## Crystals of three elements: calculated elastic constant C44, elastic constant C33, refractive index and elastic constant C12

The following table gives the elastic constant C44, elastic constant C33, refractive index and elastic constant C12 for 16 crystals of three elements. These values come from PBEsol calculations carried out in Quantum ESPRESSO 7.5.

| crystal | C44 (GPa) | C33 (GPa) | long-wavelength refractive index | C12 (GPa) |
|---|---|---|---|---|
| Sr2BrN (R-3m) | 28 | 90.77 | 2.26 | 30.74 |
| Ba3SeS2 (P-6m2) | 26 | 83.34 | 2.28 | 31.23 |
| BaHgO2 (R-3m) | 5 | 140.11 | 1.91 | 31.73 |
| LiTaO3 (R3c) | 97 | 273.45 | 2.27 | 49.24 |
| Zn3Br4F2 (I4/mmm) | 9 | 120.26 | 1.91 | 26.84 |
| AlInO3 (R-3c) | 93 | 303.51 | 2.13 | 221.70 |
| K2HgO2 (I4/mmm) | 11 | 102.99 | 1.78 | 18.54 |
| Mg2ZnO3 (I4/mmm) | 121 | 283.21 | 1.97 | 71.42 |
| ScGa5N6 (P-4m2) | 89 | 252.66 | 2.49 | 60.00 |
| LiGaO2 (R-3m) | 53 | 212.53 | 1.94 | 99.50 |
| Rb2PdC2 (P-3m1) | 5 | 253.67 | 2.32 | 17.68 |
| Zr2CN4 (P-3m1) | 15 | 320.09 | 2.66 | 146.77 |
| Tl2BrCl (P4/mmm) | 11 | 45.61 | 2.50 | 21.97 |
| LiBiF6 (R-3) | 20 | 48.56 | 1.57 | −1.93 |
| ScInO3 (R3c) | 71 | 230.12 | 2.19 | 154.74 |
| ScInO3 (P6_3/mmc) | 65 | 254.19 | 2.16 | 173.25 |

The elastic constant C33 and the refractive index show no clear relation in this set. The mean refractive index is 2.47 among the 3 crystals that contain nitrogen and 2.07 among the rest. Values of the refractive index lie between 1.57, for LiBiF6, and 2.66, for Zr2CN4.